Crystals of space group R3m that contain oxygen and their formation energy and net spin moment per atom

The table lists the formation energy and net spin moment per atom of 7 crystals of space group R3m that contain oxygen, as calculated with PBEsol in Quantum ESPRESSO. The mean atomic mass is not a result of the calculations but follows from the chemical formula. It cannot be concluded from these calculations that all of the crystals can be made. Some exist only on paper.

| crystal | formation energy (eV/atom) | net moment per atom (μB) | mean atomic mass (u) |
|---|---|---|---|
| MnFeP2O6 | -1.4474 | 0.100 | 26.9 |
| TiZn3NiSiO8 | -1.9465 | 0.143 | 32.8 |
| NaLiTa3MnO8 | -2.3030 | 0.145 | 54.0 |
| MnNiAs2O6 | -1.1519 | 0.500 | 35.9 |
| ScFeSb2O6 | -1.8040 | 0.500 | 44.0 |
| MnAsO3 | -1.3637 | 0.800 | 35.6 |
| FeAsO3 | -1.1287 | 0.997 | 35.8 |

Among the crystals listed, FeAsO3 has the highest formation energy, at -1.1287 eV/atom, and NaLiTa3MnO8 the lowest, at -2.3030 eV/atom. A general tendency is observed for the formation energy and the net spin moment per atom to rise together. The tendency is not followed by MnFeP2O6 and NaLiTa3MnO8. Although the formation energy of MnFeP2O6 is higher (-1.4474 eV/atom against -2.3030 eV/atom), its net spin moment per atom is smaller than that of NaLiTa3MnO8 (0.100 μB against 0.145 μB). Crystals that contain arsenic, 3 in number, average -1.2148 eV/atom in formation energy, while the remaining crystals average -1.8752 eV/atom.